## Calculated mean nearest-neighbour distance, density of states near the Fermi level and lattice parameter c of crystals of space group I4/mmm that contain aluminium

Below are 6 crystals of space group I4/mmm that contain aluminium with their mean nearest-neighbour distance, density of states near the Fermi level and lattice parameter c. The values come from calculations with vdW-DF-C09, run in SIESTA.

| crystal | mean nearest-neighbour distance (Å) | DOS within 0.2 eV of the Fermi level (states/eV per atom) | c (Å) |
|---|---|---|---|
| Al2Cu | 2.629 | 0.34 | 11.4251 |
| Al2Mo | 2.685 | 0.94 | 8.8504 |
| TiAl3 | 2.712 | 0.44 | 8.5902 |
| TaAl3 | 2.719 | 0.15 | 8.5286 |
| HfAl3 | 2.780 | 0.32 | 8.8639 |
| BaAl4 | 2.846 | 0.28 | 11.2943 |

The lattice parameter c ranges from 8.5286 Å for TaAl3 to 11.4251 Å for Al2Cu. No clear tendency connects the mean nearest-neighbour distance with the lattice parameter c in these crystals.